### Calculated density of states near the Fermi level, work function, mean nearest-neighbour distance and maximum atomic spin moment of films with (110) faces

The table lists the density of states near the Fermi level, work function, mean nearest-neighbour distance and maximum atomic spin moment of 6 films with (110) faces, calculated with PBEsol in GPAW.

| crystal | crystal structure | film | DOS within 0.2 eV of the Fermi level (states/eV per atom) | work function (eV) | mean nearest-neighbour distance (Å) | max. spin moment of an atom (μB) |
|---|---|---|---|---|---|---|
| MnAu2(110) | I4/mmm | 4.7 Å | 0.57 | 4.8 | 2.74 | 3.9 |
| CoPt(110) | P4/mmm | 7.5 Å | 1.45 | 5.2 | 2.54 | 2.0 |
| TaMn2Al(110) | Heusler | 8.4 Å | 0.93 | 4.7 | 2.53 | 2.2 |
| InFeCo2(110) | Heusler | 8.3 Å | 0.93 | 4.7 | 2.44 | 2.7 |
| Fe3Si(110) | Fm-3m | 7.9 Å | 0.87 | 4.9 | 2.39 | 2.6 |
| Co3Pd(110) | Pmmm | 4.1 Å | 1.06 | 5.1 | 2.39 | 1.9 |

The density of states near the Fermi level ranges from 0.57 states/eV per atom for MnAu2(110) to 1.45 states/eV per atom for CoPt(110). A tendency is seen for the density of states near the Fermi level to be lower where the maximum atomic spin moment is larger. One deviation is found for CoPt(110) and Co3Pd(110). The maximum atomic spin moment is 2.0 μB for CoPt(110) and 1.9 μB for Co3Pd(110), while the density of states near the Fermi level is 1.45 states/eV per atom and 1.06 states/eV per atom, so the density of states near the Fermi level of CoPt(110) is higher despite its larger maximum atomic spin moment. The average density of states near the Fermi level differs between the 3 crystals that contain cobalt (1.15 states/eV per atom) and the rest of the table (0.79 states/eV per atom).